Calculated lattice parameter c, Young's modulus, Poisson's ratio and longitudinal speed of sound of crystals of space group C2 that contain platinum

For 6 crystals of space group C2 that contain platinum we computed the lattice parameter c, Young's modulus, Poisson's ratio and longitudinal speed of sound at the EAM level in LAMMPS. The results are given in the following table.

| crystal | c (Å) | Young's modulus (GPa) | Poisson's ratio | longitudinal speed of sound (km/s) |
|---|---|---|---|---|
| FeNi2Pd2Pt | 4.5073 | 150 | 0.3654 | 4.6 |
| Pd5Pt3Mo4 | 4.8803 | 85 | 0.4167 | 4.0 |
| Pd3Pt5Mo4 | 4.8758 | 94 | 0.4174 | 4.0 |
| Pd7PtMo4 | 4.9074 | 71 | 0.4186 | 3.9 |
| AgAu2Pt3 | 4.8751 | 123 | 0.4056 | 3.8 |
| Ag3Au2Pt | 4.9583 | 104 | 0.3846 | 3.6 |

As a rule of thumb for this table, the larger the lattice parameter c, the lower the Young's modulus, although the trend is not strict. One exception is Ag3Au2Pt compared with Pd5Pt3Mo4: Ag3Au2Pt has the larger lattice parameter c of the two (4.9583 Å against 4.8803 Å), yet its Young's modulus is higher (104 GPa against 85 GPa). For the lattice parameter c, the range runs from 4.5073 Å for FeNi2Pd2Pt up to 4.9583 Å for Ag3Au2Pt.